Calculated mean nearest-neighbour distance and minimum optical phonon frequency of crystals of space group P4/mmm

In this exercise we work with 18 crystals of space group P4/mmm, whose mean nearest-neighbour distance and minimum optical phonon frequency were computed at the PBEsol level in Quantum ESPRESSO 7.5.

```
crystal    mean nearest-neighbour distance (Å)  min. optical phonon at Γ (cm⁻¹)
Al2NiRu                                 2.5331                              167
Zr2TiNbN4                               2.2174                              157
TiAl2Ag                                 2.7818                              151
TaCo2Ru                                 2.6016                              143
Zr2TiTaN4                               2.2152                              133
NiRuSi4                                 2.3529                              131
NiRuSi2                                 2.4533                              128
TiTaW2                                  2.7513                              116
Na4SeS                                  2.8593                              113
Ba2TaAlO6                               2.1296                              106
TiAgIr2                                 2.7241                              101
GaH2F                                   1.7712                               99
Zr2ZnPd                                 2.8554                               88
Cs2PtCl4                                2.6383                               53
SrCaAsBr                                3.0300                               49
CsPbBrCl2                               3.0674                              −40
ScTlF4                                  2.1758                              −66
SrNb2O6                                 2.0437                             −119
```

For this set, knowing minimum optical phonon frequency tells us little about mean nearest-neighbour distance. The minimum optical phonon frequency ranges from −119 cm⁻¹ for SrNb2O6 up to 167 cm⁻¹ for Al2NiRu. Averaged over the 4 crystals that contain ruthenium, the minimum optical phonon frequency comes to 142 cm⁻¹, compared with 67 cm⁻¹ for the rest. Any negative value in this table marks an imaginary phonon frequency. From it we conclude that the structure, as given, is not stable.